Volume per atom and formation energy of crystals that contain sulfur

The following table covers 11 crystals that contain sulfur. Their volume per atom and formation energy are not measured values but results of PBE calculations that I carried out with VASP.

```json
[
  {"crystal": "WS3 (ReO3 type)", "volume per atom (Å³)": 25.7, "formation energy (eV/atom)": 0.004},
  {"crystal": "TiS2 (Fd-3m)", "volume per atom (Å³)": 19.7, "formation energy (eV/atom)": -1.268},
  {"crystal": "Ba3Sr3Ge2S2 (P-4m2)", "volume per atom (Å³)": 38.9, "formation energy (eV/atom)": -0.834},
  {"crystal": "Hg4Te2SeS (P2/m)", "volume per atom (Å³)": 26.0, "formation energy (eV/atom)": 0.015},
  {"crystal": "Ta2S5 (C2/m)", "volume per atom (Å³)": 31.1, "formation energy (eV/atom)": -0.679},
  {"crystal": "Co2Sb2SO (Pm)", "volume per atom (Å³)": 16.0, "formation energy (eV/atom)": -0.344},
  {"crystal": "KErCoS3 (Cmcm)", "volume per atom (Å³)": 24.1, "formation energy (eV/atom)": -1.554},
  {"crystal": "Sn2Te2SeS (Pm)", "volume per atom (Å³)": 31.2, "formation energy (eV/atom)": -0.165},
  {"crystal": "Ge4TeSeS2 (Pmmm)", "volume per atom (Å³)": 22.7, "formation energy (eV/atom)": -0.124},
  {"crystal": "Cu3CS (Pmmm)", "volume per atom (Å³)": 12.9, "formation energy (eV/atom)": 0.572},
  {"crystal": "Mg2Cd4Se3S3 (P-3m1)", "volume per atom (Å³)": 21.2, "formation energy (eV/atom)": -0.766}
]
```

Of the crystals in the table, Cu3CS has the highest formation energy (0.572 eV/atom) and KErCoS3 the lowest (-1.554 eV/atom). Sorting the crystals by volume per atom does not bring their formation energies into any recognizable pattern.